Crystals of space group Cm: computed band gaps

We calculated the band gaps of 12 crystals of space group Cm. The method was PBE, and the program was GPAW. The results are in the table. The crystal structures had been relaxed with LDA before these calculations. We did not calculate the mean atomic mass. We read it off the chemical formula.

```
crystal	mean atomic mass (u)	band gap (eV)
Al4CoNi3Si4	38	0.00
Si7Ge3	41	0.60
Si4Ge3C	43	0.00
Mg4TeSe3	58	2.17
Co2NiCu	60	0.00
Cs2Zn2Sb2SeS5	73	0.87
Cs2Cd2Sb2SeS5	81	1.18
In2SbP	96	0.00
Cs2Hg2Sb2SeS5	96	1.17
Cd6Te3SeS2	100	0.62
Cd4TeSe3	102	0.49
Ge2Pb2Te3Se3	118	0.00
```

In these crystals, the mean atomic mass did not follow the band gap in any clear way. Down one group, the band gap showed no steady trend: Cs2Zn2Sb2SeS5 0.87 eV, Cs2Cd2Sb2SeS5 1.18 eV, Cs2Hg2Sb2SeS5 1.17 eV. Among the crystals that contain selenium, 7 in all, the band gap averaged 0.93 eV. The remaining crystals averaged 0.12 eV.